Calculated ionisation energy and minimum direct gap across films that contain titanium

We calculated the ionisation energy and minimum direct gap of 6 films that contain titanium. The method was PW91, and the program was SIESTA. The results fill the table below. Before these calculations, the structures had been relaxed with PBEsol.

| crystal | crystal structure | film | ionisation energy (eV) | minimum direct gap (eV) |
|---|---|---|---|---|
| Sc2TiSiO7(010) | Cm | 13.0 Å | 6.1 | 3.839 |
| ZrTiO4(110) | C2/m | 7.3 Å | 7.2 | 3.398 |
| TiO2(001) | C2/m | 6.3 Å | 6.7 | 2.803 |
| TiSiN2O(010) | Cc | 5.8 Å | 5.1 | 1.926 |
| TiSiC2(11-20) | P6_3mc | 6.4 Å | 4.2 | 0.867 |
| TiTaO4(110) | I4_1md | 9.5 Å | 4.6 | 0.368 |

The ionisation energy and the minimum direct gap tend to rise together. Where the ionisation energy is higher, the minimum direct gap is usually larger too. The tendency does not hold for ZrTiO4(110) and Sc2TiSiO7(010). With 7.2 eV against 6.1 eV, ZrTiO4(110) has the higher ionisation energy, but with 3.398 eV against 3.839 eV, its minimum direct gap is smaller. The minimum direct gap ranges from 0.368 eV for TiTaO4(110) up to 3.839 eV for Sc2TiSiO7(010).